Results for crystals of space group Pm: mean nearest-neighbour distances

Calculated mean nearest-neighbour distances (method PBEsol, code ABINIT) are tabulated for 10 crystals of space group Pm. Mean atomic masses are taken from the chemical formula, not calculated.

| crystal | mean nearest-neighbour distance (Å) | mean atomic mass (u) |
|---|---|---|
| GaIn3SbAs2P | 2.53 | 89.6 |
| AlGa3Sb2As2 | 2.50 | 78.7 |
| Ga3InAs2P2 | 2.40 | 67.0 |
| Al3GaAs2P2 | 2.39 | 45.3 |
| GaIn3N4 | 2.05 | 58.8 |
| NaNbO3 | 2.01 | 32.8 |
| TaNbO5 | 1.92 | 50.6 |
| GaAl3N4 | 1.90 | 25.8 |
| AlGa2BP2N2 | 1.86 | 33.4 |
| RbNaH2O2 | 1.48 | 23.7 |

A higher mean atomic mass mostly goes with a larger mean nearest-neighbour distance. GaIn3N4 has a higher mean atomic mass than Al3GaAs2P2, 58.8 u against 45.3 u, but a smaller mean nearest-neighbour distance, 2.05 Å against 2.39 Å. This runs against the trend. The largest mean nearest-neighbour distance belongs to GaIn3SbAs2P and the smallest mean nearest-neighbour distance to RbNaH2O2.